**Calculated density, minimum optical phonon frequency and volume per atom of crystals of space group Cm**

We calculate density, minimum optical phonon frequency and volume per atom for 8 crystals of space group Cm with PBEsol, using VASP 6.6.1, and list them below.

| crystal | density (g/cm³) | min. optical phonon at Γ (cm⁻¹) | volume per atom (Å³) |
|---|---|---|---|
| Al5InAs3P3 | 3.5 | 71.14 | 22.40 |
| Al6SbAsP4 | 3.0 | 75.33 | 22.13 |
| Al2SbAs2P | 4.0 | 65.54 | 24.91 |
| AlGa2InSb4 | 5.3 | 31.54 | 30.21 |
| Sc5AlN6 | 3.7 | 137.10 | 12.65 |
| Al2GaInSb4 | 5.0 | 36.93 | 30.35 |
| GaBiO3 | 8.4 | 70.75 | 12.93 |
| MgZn2CdSe4 | 4.9 | 38.36 | 24.77 |

The minimum optical phonon frequency is highest for Sc5AlN6, at 137.10 cm⁻¹, and lowest for AlGa2InSb4, at 31.54 cm⁻¹. As a rule, where the volume per atom is larger, the minimum optical phonon frequency is lower. Exceptions exist, among them Al5InAs3P3 and GaBiO3. The volume per atom of Al5InAs3P3 is larger (22.40 Å³ versus 12.93 Å³), while its minimum optical phonon frequency is higher (71.14 cm⁻¹ versus 70.75 cm⁻¹). The mean minimum optical phonon frequency is 46.41 cm⁻¹ for the 3 crystals that contain gallium and 77.49 cm⁻¹ for all others.